Lattice thermal conductivity at 300 K and lattice parameter c of crystals with the wurtzite structure

The table lists the lattice thermal conductivity at 300 K and lattice parameter c of 8 crystals with the wurtzite structure, calculated with PET-OMat-S+D3(BJ) in UPET 0.3.1.

| crystal | lattice thermal conductivity at 300 K (W/(m K)) | c (Å) |
|---|---|---|
| CdS | 12.9 | 6.7545 |
| MgSe | 16.3 | 6.7542 |
| GaAs | 32.1 | 6.6049 |
| ZnO | 47.1 | 5.2656 |
| GaP | 107.6 | 6.3325 |
| InN | 112.8 | 5.7517 |
| BP | 420.5 | 5.2576 |
| SiC | 523.5 | 5.0343 |

The table shows a tendency for the lattice thermal conductivity at 300 K to decrease as the lattice parameter c increases. Compare GaP with ZnO: GaP has the larger lattice parameter c (6.3325 Å versus 5.2656 Å) but the higher lattice thermal conductivity at 300 K (107.6 W/(m K) versus 47.1 W/(m K)). Compare ZnO and BP: similar lattice parameters c (5.2656 Å, 5.2576 Å), clearly different lattice thermal conductivities at 300 K (47.1 W/(m K), 420.5 W/(m K)).